# Crystals of space group I-42d that contain oxygen: calculated lattice parameter c, elastic constant C44, Young's modulus and Poisson's ratio

The lattice parameter c, elastic constant C44, Young's modulus and Poisson's ratio shown here for 11 crystals of space group I-42d that contain oxygen were obtained by calculation, with PBEsol as the method and Quantum ESPRESSO 7.5 as the program.

| crystal | c (Å) | C44 (GPa) | Young's modulus (GPa) | Poisson's ratio |
|---|---|---|---|---|
| Al2CO | 9.2033 | 121.38 | 201.2 | 0.2896 |
| AlAgO2 | 8.2548 | 6.66 | 42.0 | 0.4450 |
| SnO2 | 7.8511 | 4.42 | 14.3 | 0.3174 |
| GeO2 | 7.4953 | 18.24 | 43.4 | 0.2319 |
| SiO2 | 7.3281 | 21.28 | 61.8 | 0.0561 |
| Cd2GeO4 | 6.8753 | 33.38 | 48.5 | 0.3968 |
| AgBO2 | 6.7669 | 95.02 | 223.1 | 0.3227 |
| Zn2GeO4 | 6.6277 | 57.29 | 100.3 | 0.3485 |
| LiBO2 | 6.5373 | 164.33 | 277.4 | 0.2194 |
| NaBO2 | 6.3877 | 114.32 | 232.6 | 0.2470 |
| CO2 | 5.9450 | 169.00 | 296.1 | 0.1657 |

The lattice parameter c and the Young's modulus tend to run against each other. Where the lattice parameter c is larger, the Young's modulus is mostly lower. The tendency does not always hold. For Al2CO the lattice parameter c is 9.2033 Å, for GeO2 it is 7.4953 Å. The Young's modulus of Al2CO is 201.2 GPa, which is higher than the 43.4 GPa of GeO2. The largest lattice parameter c in the table belongs to Al2CO, at 9.2033 Å, and the smallest to CO2, at 5.9450 Å. A close match in lattice parameter c does not guarantee one in Young's modulus. Zn2GeO4 and LiBO2, at 6.6277 Å and 6.5373 Å, have Young's moduli of 100.3 GPa and 277.4 GPa. If we separate out the 3 crystals that contain boron, their mean lattice parameter c is 6.5640 Å, against 7.4476 Å for the rest.